Computed density and volume per atom across crystals of space group C2/m

This page gives calculated density and volume per atom for 14 crystals of space group C2/m. The calculations were done in UPET at the PET-OMat-S level. Keep in mind that the mean atomic mass is worked out from the formula alone.

| crystal | density (g/cm³) | mean atomic mass (u) | volume per atom (Å³) |
|---|---|---|---|
| FePt3 | 18.406 | 160 | 14.5 |
| Sc4CoIr7 | 13.308 | 132 | 16.5 |
| Ru2Mo | 11.433 | 99 | 14.4 |
| NiCu | 9.072 | 61 | 11.2 |
| Ni3Cu4 | 9.063 | 61 | 11.3 |
| Pb4Te3S | 7.777 | 155 | 33.2 |
| Nb3Cr2N5 | 7.385 | 45 | 10.2 |
| GaIn | 6.490 | 92 | 23.6 |
| VCrB2 | 5.945 | 31 | 8.7 |
| AlGaInTe3 | 5.912 | 99 | 27.8 |
| FeSi | 5.745 | 42 | 12.1 |
| Ti2VWO8 | 5.711 | 38 | 11.1 |
| Sc5GaN6 | 4.642 | 32 | 11.3 |
| ZrTiSi4 | 4.443 | 42 | 15.7 |

On the whole, the mean atomic mass and the volume per atom go up together: a higher mean atomic mass tends to come with a larger volume per atom. FePt3 and AlGaInTe3 do not follow this. The mean atomic mass of FePt3 is higher (160 u versus 99 u), but its volume per atom of 14.5 Å³ is smaller than the 27.8 Å³ of AlGaInTe3. The volume per atom ranges from 8.7 Å³ for VCrB2 up to 33.2 Å³ for Pb4Te3S.